**Table of effective hole mass, band gap and mean nearest-neighbour distance for crystals that contain tin**

The table lists effective hole mass, band gap and mean nearest-neighbour distance for 7 crystals that contain tin, calculated at the LDA level with GPAW.

```
crystal       structure  hole mass (mₑ)  band gap (eV)  mean nearest-neighbour distance (Å)
HfSnO3              R3m            0.87           2.66                               2.0427
ZrHfSn2S8          P3m1            0.75           0.75                               2.5361
SnS2          CdI2 type            0.65           1.03                               2.5554
Li2ZnSnS4         I-42m            0.53           1.71                               2.3289
TiSnPb2O6          Pmm2            0.53           2.37                               2.0292
HfPtSn     half-Heusler            0.41           0.94                               2.7085
TaAlSn2O6        P4/mmm            0.32           1.00                               2.0437
```

As a rule, though not strictly, the band gap falls as the mean nearest-neighbour distance rises in this table. Compare HfSnO3 with TiSnPb2O6: the mean nearest-neighbour distance is 2.0427 Å against 2.0292 Å, while the band gap is 2.66 eV against 2.37 eV, so the band gap of HfSnO3 is larger despite its larger mean nearest-neighbour distance. HfSnO3 and TaAlSn2O6 have nearly the same mean nearest-neighbour distance (2.0427 Å and 2.0437 Å) but clearly different band gaps (2.66 eV and 1.00 eV).